This table covers 12 films that contain copper. Their surface energy and mean nearest-neighbour distance come from MEAM calculations run in LAMMPS.

```
crystal        crystal structure    film  surface energy (J/m²)  mean nearest-neighbour distance (Å)
CuPd(110)              CsCl type   6.3 Å                    1.5                                2.506
Ni2Cu3(10-11)               R-3m   4.3 Å                    1.6                                2.446
CoCu(11-20)              WC type   8.6 Å                    1.7                                2.439
CoCu2(110)              fluorite   5.9 Å                    0.9                                2.353
Co2Cu(100)                  C2/m   9.0 Å                    1.7                                2.422
CuPt(10-11)                 R-3m   4.6 Å                    1.7                                2.517
Cu5Pt(100)                  C2/m  20.9 Å                    1.3                                2.554
NiCu5(100)                  C2/m   8.2 Å                    1.2                                2.495
Cu3Pt(111)            Cu3Au type   8.6 Å                    1.4                                2.560
Cu2Pt(010)                P2_1/m   5.4 Å                    1.8                                2.487
NiCu2(111)              fluorite  15.9 Å                    0.9                                2.343
Ni2Cu5(100)                 C2/m   8.2 Å                    1.4                                2.473
```

Sorting by the surface energy leaves the mean nearest-neighbour distance without a clear pattern.